# A table of volume per atom and maximum zone-centre phonon frequency without LO shift for crystals that contain indium

This table summarizes volume per atom and maximum zone-centre phonon frequency without LO shift of 15 crystals that contain indium, as computed at the GFN1-xTB level with tblite 0.8.0.

```
crystal        structure  volume per atom (Å³)  max. phonon at Γ, no LO shift (cm⁻¹)
InAs         zinc blende                  28.2                                 228.1
In5SbAs4             R3m                  29.4                                 232.4
GaIn5As5P           P3m1                  26.8                                 323.6
In4SbP3            P-43m                  28.2                                 325.5
In5SbAs3P             Cm                  28.9                                 327.0
In4SbAs2P          I-42m                  29.1                                 328.6
In5As4P             Imm2                  27.8                                 330.6
In5SbAs2P2          Imm2                  28.5                                 332.4
In5As4P              R3m                  27.8                                 336.6
GaIn5SbP5           Pmm2                  26.7                                 354.1
Al3In3AsP5          P3m1                  23.9                                 390.8
In4As2PN              Pm                  24.3                                 397.1
Al4In3As3P4          R3m                  23.3                                 417.3
Al4In2As5N          P3m1                  21.2                                 575.2
In5B2As3P4           R3m                  22.9                                 583.7
```

Crystals with a higher maximum zone-centre phonon frequency without LO shift tend to have a smaller volume per atom. For In5SbAs2P2 and GaIn5As5P, the trend is reversed: 332.4 cm⁻¹ against 323.6 cm⁻¹ in maximum zone-centre phonon frequency without LO shift, but 28.5 Å³ against 26.8 Å³ in volume per atom, so the volume per atom of In5SbAs2P2 is larger. The 3 crystals that contain aluminium have a mean maximum zone-centre phonon frequency without LO shift of 461.1 cm⁻¹, the others 341.6 cm⁻¹. With 583.7 cm⁻¹, the maximum zone-centre phonon frequency without LO shift of In5B2As3P4 is the highest in the set. At the other end, InAs has 228.1 cm⁻¹.